A table of formation energy and volume per atom for crystals of space group P3m1

Calculations with r2SCAN+D4 in the unnamed code provide the formation energy and volume per atom of the 12 crystals of space group P3m1 gathered in the table below. Of the quantities in the table, only the mean atomic mass is not a calculated result, being given by the formula of each crystal.

| crystal | formation energy (eV/atom) | mean atomic mass (u) | volume per atom (Å³) |
|---|---|---|---|
| Ga5InN6 | -0.5779 | 45.62 | 11.9 |
| Al6AsPN4 | -0.9853 | 26.98 | 13.4 |
| Li2Ga2Se3S | -0.6435 | 52.79 | 20.0 |
| In3P2N | -0.1249 | 70.07 | 22.0 |
| Ga4Se3S | -0.7111 | 68.48 | 23.9 |
| Al4Se3S | -0.8744 | 47.11 | 24.3 |
| Al2GaSbAs2 | -0.3925 | 65.88 | 24.7 |
| Al2GaBiAs2 | -0.2756 | 80.42 | 25.5 |
| AlGaTeSe | -0.5695 | 75.82 | 27.9 |
| In4Se3S | -0.6861 | 91.03 | 29.0 |
| Ga5InSb6 | -0.1853 | 99.50 | 29.5 |
| BeCd5Te4Se2 | -0.5449 | 103.28 | 30.6 |

Of the crystals listed, BeCd5Te4Se2 has the largest volume per atom, 30.6 Å³, and Ga5InN6 the smallest, at 11.9 Å³. The volume per atom broadly follows the mean atomic mass, so that crystals whose mean atomic mass is higher tend to have a volume per atom that is larger too. Compare In3P2N and Al4Se3S. Although the mean atomic mass of In3P2N is higher (70.07 u against 47.11 u), its volume per atom (22.0 Å³) is smaller than the 24.3 Å³ of Al4Se3S. The series Al4Se3S 24.3 Å³, Ga4Se3S 23.9 Å³, In4Se3S 29.0 Å³ differs only in one element, taken from successively lower rows of the same group, yet the volume per atom follows no steady course. Grouping the crystals shows a mean volume per atom of 15.8 Å³ for the 3 that contain nitrogen, set against 26.2 Å³ for all the others. Calculations of this kind do not show whether all of these crystals can actually be made, and some of them exist only on paper.